What follows are the calculated in-plane Young's modulus and band gap of 9 single layers. The method was AM05, and the program was SIESTA 5.4.2.

| crystal | in-plane Young's modulus (N/m) | band gap (eV) |
|---|---|---|
| AgSbBr4 | 12.4 | 1.3 |
| NaSbBr4 | 13.7 | 2.0 |
| LiSbBr4 | 18.0 | 2.0 |
| Sn2SeS | 31.9 | 1.1 |
| CrCl3 | 34.9 | 1.6 |
| ZnCl2 | 35.2 | 5.0 |
| MgCl2 | 35.9 | 6.3 |
| FeCl2 | 40.2 | 0.0 |
| Pb2SeS | 49.9 | 1.4 |

For this set of crystals, the band gap does not track the in-plane Young's modulus. Of all the crystals here, Pb2SeS has the highest in-plane Young's modulus, at 49.9 N/m. AgSbBr4 has the lowest, at 12.4 N/m. Crystals that contain bromine number 3 here. They have a mean in-plane Young's modulus of 14.7 N/m, while the others have one of 38.0 N/m. CrCl3 and ZnCl2 have nearly the same in-plane Young's modulus, 34.9 N/m and 35.2 N/m. Their band gap differs clearly, 1.6 eV against 5.0 eV.